Using the unnamed code and HSE06, the band gap and maximum atomic spin moment were calculated for 10 crystals that contain nickel. The results are tabulated below. Structural relaxation was carried out beforehand with r2SCAN, and the resulting structures were used without further change. The mean atomic mass given in the table is derived from the composition alone.

```
crystal	structure	mean atomic mass (u)	band gap (eV)	max. spin moment of an atom (μB)
NbNiO4	P2/c	36	1.61	0.910
NiMoO3	R-3	41	0.00	1.645
FeCo8Ni3	P-31m	59	0.00	3.164
ZrNiF6	Fm-3m	33	6.36	1.778
Ga2CoNi	P4/mmm	64	0.00	1.279
InNi3	P6_3/mmc	73	0.00	0.629
TiNiO3	R-3	31	3.93	1.733
FeNiPt2	P4/mmm	126	0.00	3.736
MgCd2NiO4	P3m1	46	0.00	1.604
ZrNiO3	R-3	40	4.68	1.752
```

The largest maximum atomic spin moment in the table belongs to FeNiPt2 (3.736 μB), and the smallest to InNi3 (0.629 μB). No clear relation between the maximum atomic spin moment and the band gap is apparent in this table.